This table gives calculated change in volume per atom, substitution energy and density of states near the Fermi level for 6 point defects in crystals that contain tungsten. The method is PBEsol, and the calculations were done in the unnamed plane-wave code.

\begin{tabular}{lrrrrr}
\hline
crystal & crystal structure & defect & change in volume (\%) & substitution energy (eV) & DOS within 0.4 eV of the Fermi level (states/eV per atom) \\
\hline
WMo3C4 & Imm2 & Nb-doped, cell of 32 atoms & 0.6 & 0.027 & 0.24 \\
WSi2 & I4/mmm & Au-doped, cell of 27 atoms & 2.0 & 2.750 & 0.30 \\
TaNbWSi6 & P2 & In-doped, cell of 36 atoms & 1.8 & 1.977 & 0.31 \\
NbWSi2C4 & P3m1 & N-doped, cell of 32 atoms & -0.6 & -1.754 & 0.35 \\
WN & WC type & Re-doped, cell of 36 atoms & 0.5 & 0.986 & 0.45 \\
W2B & I4/mcm & Mo-doped, cell of 24 atoms & -0.1 & -0.121 & 0.55 \\
\hline
\end{tabular}

Among these crystals, Mo-doped W2B has the highest density of states near the Fermi level (0.55 states/eV per atom) and Nb-doped WMo3C4 the lowest density of states near the Fermi level (0.24 states/eV per atom). The density of states near the Fermi level mostly runs against the change in volume per atom. A larger change in volume per atom usually comes with a lower density of states near the Fermi level. Au-doped WSi2 and Nb-doped WMo3C4 go against this. Although Au-doped WSi2 has the larger change in volume per atom of the two (2.0 % and 0.6 %), its density of states near the Fermi level of 0.30 states/eV per atom is higher than the 0.24 states/eV per atom of Nb-doped WMo3C4.

The defects are neutral. Their energies are for atoms exchanged with the pure elements.